## Crystals that contain germanium: volume per atom and density

We consider 12 crystals that contain germanium. Their volume per atom and density were calculated with the chgnet package at the CHGNet 0.3.0 level and are listed below. The mean atomic mass is not a result of the calculations. It follows directly from the chemical formula.

| crystal | mean atomic mass (u) | volume per atom (Å³) | density (g/cm³) |
|---|---|---|---|
| TaGe (Cmmm) | 126.8 | 20.0 | 10.539 |
| GeSn2Te3 (P-3m1) | 115.5 | 30.9 | 6.209 |
| SiGe7 (Pmm2) | 67.1 | 23.4 | 4.752 |
| SiGe3 (P2_1/m) | 61.5 | 22.8 | 4.470 |
| ScFeGe (P-62m) | 57.8 | 15.9 | 6.023 |
| Si3Ge5 (Amm2) | 55.9 | 23.5 | 3.944 |
| SiGe (P-3m1) | 50.4 | 22.0 | 3.797 |
| In2Ge2O7 (Fd-3m) | 44.3 | 11.0 | 6.681 |
| Si6Ge (R3m) | 34.4 | 20.9 | 2.743 |
| Zr2SiGeO8 (I-4) | 34.3 | 10.5 | 5.406 |
| SiGe3O8 (P2) | 31.2 | 9.1 | 5.686 |
| SiGe3O8 (P2/m) | 31.2 | 9.3 | 5.569 |

- GeSn2Te3 shows the largest volume per atom in the table (30.9 Å³), while the smallest belongs to SiGe3O8 (P2) (9.1 Å³).
- On the whole, the crystals with the higher mean atomic mass are also those with the larger volume per atom.
- Compare TaGe with Si3Ge5. The mean atomic mass is higher for TaGe (126.8 u, against 55.9 u), while the volume per atom of TaGe is smaller (20.0 Å³, against 23.5 Å³).